# Nitrogen interstitials in crystals that contain nitrogen, maximum atomic spin moment and gap between filled and empty levels

The table below holds the maximum atomic spin moment and gap between filled and empty levels for 9 nitrogen interstitials in crystals that contain nitrogen. All values are computed with HSE06 in VASP 6.6.1. All structures come from an earlier relaxation with PBEsol, and I used them as they were.

| crystal | crystal structure | defect | max. spin moment of an atom (μB) | gap between filled and empty levels (eV) |
|---|---|---|---|---|
| Si2GeN4 | P2_1/m | N interstitial, cell of 29 atoms | 0.589 | 2.9 |
| Al3NO3 | R-3m | N interstitial, cell of 29 atoms | 0.488 | 2.9 |
| Si3N4 | I-43d | N interstitial, cell of 29 atoms | 0.382 | 1.7 |
| Ge3N4 | P6_3/m | N interstitial, cell of 29 atoms | 0.357 | 2.0 |
| Sc3In2N5 | C2/m | N interstitial, cell of 31 atoms | 0.276 | 1.2 |
| ScGaInN3 | Imm2 | N interstitial, −2.4% biaxial strain in the (001) plane, cell of 31 atoms | 0.267 | 1.6 |
| ScAlN2 | P4/mmm | N interstitial, cell of 33 atoms | 0.240 | 0.6 |
| YSc2Al3N6 | C2 | N interstitial, cell of 37 atoms | 0.231 | 0.5 |
| GaAlN2 | R-3m | N interstitial, cell of 33 atoms | 0.209 | 0.0 |

As a rule, the maximum atomic spin moment is larger where the gap between filled and empty levels is larger, though not in every case. The N interstitial in Ge3N4 has a larger gap between filled and empty levels than the N interstitial in Si3N4 (2.0 eV against 1.7 eV), yet its maximum atomic spin moment is smaller (0.357 μB against 0.382 μB).